# Results for crystals of space group P6_3/mmc: volume per atom and maximum zone-centre phonon frequency without LO shift

Using VASP 6.6.1 with PBEsol, we computed the volume per atom and maximum zone-centre phonon frequency without LO shift of 10 crystals of space group P6_3/mmc. The table gives the values.

<table>
<tr><th>crystal</th><th>volume per atom (Å³)</th><th>max. phonon at Γ, no LO shift (cm⁻¹)</th></tr>
<tr><td>MgWN2</td><td>9.6</td><td>793</td></tr>
<tr><td>MoN</td><td>9.8</td><td>614</td></tr>
<tr><td>TaBeSi</td><td>12.6</td><td>725</td></tr>
<tr><td>ZrNb2C</td><td>16.0</td><td>636</td></tr>
<tr><td>Ti3Al</td><td>16.1</td><td>322</td></tr>
<tr><td>GaCuS2</td><td>19.0</td><td>460</td></tr>
<tr><td>AlAgS2</td><td>19.3</td><td>490</td></tr>
<tr><td>AlInS3</td><td>20.4</td><td>450</td></tr>
<tr><td>KLiS2</td><td>22.6</td><td>423</td></tr>
<tr><td>SrGaSn</td><td>27.5</td><td>197</td></tr>
</table>

As a tendency, a higher maximum zone-centre phonon frequency without LO shift went with a smaller volume per atom in this table. Comparing AlAgS2 with Ti3Al gave an exception. AlAgS2 had a higher maximum zone-centre phonon frequency without LO shift, 490 cm⁻¹ against 322 cm⁻¹, and still a volume per atom that was larger, 19.3 Å³ against 16.1 Å³. The volume per atom ranged from 9.6 Å³ for MgWN2 to 27.5 Å³ for SrGaSn. For the 4 crystals that contain sulfur, the mean volume per atom came to 20.3 Å³, compared with 15.3 Å³ for the others.